Using PET-MAD-S 1.6 in UPET, we calculated the density, maximum zone-centre phonon frequency without LO shift and formation energy of 8 crystals that contain selenium, which the table below summarizes.

```
crystal              density (g/cm³)  max. phonon at Γ, no LO shift (cm⁻¹)  formation energy (eV/atom)
LuTa2BiSe8 (Cm)                 6.85                                   298                      -0.784
Zn2Pb2TeSe2S (P3m1)             5.88                                   275                      -0.560
Ca2CdSe2F2 (P-4m2)              4.60                                   339                      -2.674
Zn2Al3InSe8 (C2)                4.56                                   380                      -0.936
Cu2SeS (P3m1)                   5.32                                   317                      -0.241
ZnSnSe2 (R-3m)                  6.26                                   162                      -0.457
Zn3Cd5SeS7 (R3m)                4.68                                   337                      -0.863
MgCdSn3Se5 (Cm)                 5.80                                   210                      -0.647
```

The highest density in the set belongs to LuTa2BiSe8, at 6.85 g/cm³, while Zn2Al3InSe8 has the lowest density, at 4.56 g/cm³. The maximum zone-centre phonon frequency without LO shift mostly decreases as the density increases. The trend does not hold for LuTa2BiSe8 and MgCdSn3Se5. Although the density of LuTa2BiSe8 is higher (6.85 g/cm³ compared with 5.80 g/cm³), its maximum zone-centre phonon frequency without LO shift is higher, at 298 cm⁻¹ against 210 cm⁻¹. For the 3 crystals that contain cadmium, the mean density is 5.03 g/cm³. The remaining crystals average 5.77 g/cm³.